# A survey of substitution energy and distance to the site's neighbours in arsenic-doped crystals

For 13 arsenic-doped crystals we collect here the substitution energy and distance to the site's neighbours, obtained from calculations with PET-MAD-S 1.6 in UPET.

| crystal | crystal structure | defect | substitution energy (eV) | mean distance to neighbours (Å) |
|---|---|---|---|---|
| Si3Ge2C | Cm | As-doped, cell of 36 atoms | -0.94 | 2.4087 |
| Ti2CuSb3 | P-4m2 | As-doped, cell of 24 atoms | -0.49 | 2.7288 |
| Si2GeSn | P3m1 | As-doped, cell of 32 atoms | -0.15 | 2.5840 |
| AlIn4P5 | I-4 | As-doped, cell of 30 atoms | 0.04 | 2.6090 |
| RuO2 | P4_2/mnm | As-doped, cell of 24 atoms | 0.21 | 1.8706 |
| Si3Ge6Sn | Cm | As-doped, cell of 30 atoms | 0.36 | 2.4880 |
| Si2Ge7Sn | R3m | As-doped, cell of 30 atoms | 0.43 | 2.5219 |
| InSb3Te6 | – | As-doped, sheet, cell of 20 atoms | 0.63 | 2.7287 |
| TaAl3 | I4/mmm | As-doped, cell of 36 atoms | 0.89 | 2.8310 |
| MoP | WC type | As-doped, −0.8% biaxial strain in the (0001) plane, cell of 36 atoms | 0.97 | 2.5049 |
| SnS | Pnma | As-doped, cell of 32 atoms | 1.38 | 2.7038 |
| CaPbS2 | R-3m | As-doped, cell of 28 atoms | 2.13 | 2.9268 |
| ZnS | R3m | As-doped, cell of 30 atoms | 2.60 | 2.3671 |

In this table, the distance to the site's neighbours and the substitution energy show no clear relation to each other. Defect energies are for neutral defects, with atoms exchanged with the pure elements.